### Crystals of space group P4/mmm: Grüneisen parameter, entropy at 298 K and mean nearest-neighbour distance

Here are 12 crystals of space group P4/mmm with their Grüneisen parameter, entropy at 298 K and mean nearest-neighbour distance. The values come from PET-OMAD-S calculations run in UPET.

| crystal | Grüneisen parameter at 300 K | entropy at 298 K (J/(K·mol of atoms)) | mean nearest-neighbour distance (Å) |
|---|---|---|---|
| ZrTaCN | 1.67 | 20.6 | 2.241 |
| NiCu | 2.25 | 28.8 | 2.459 |
| NiRu | 2.27 | 29.1 | 2.564 |
| TaCo2Rh | 1.30 | 29.6 | 2.597 |
| Sc2CuRu | 1.62 | 32.4 | 2.757 |
| TaRh2Ir | 2.30 | 32.8 | 2.726 |
| CuRu | 1.68 | 34.0 | 2.530 |
| PtRh | 2.70 | 34.1 | 2.717 |
| Mg2AgAu | 2.19 | 38.6 | 2.828 |
| Y2BiAs | 1.93 | 39.9 | 3.004 |
| CsRbF2 | 1.97 | 44.6 | 2.894 |
| RbKCl2 | 1.62 | 45.5 | 3.205 |

PtRh has the largest Grüneisen parameter in the table (2.70), and TaCo2Rh has the smallest Grüneisen parameter (1.30). Comparing the Grüneisen parameter with the mean nearest-neighbour distance across the table, there is no clear pattern.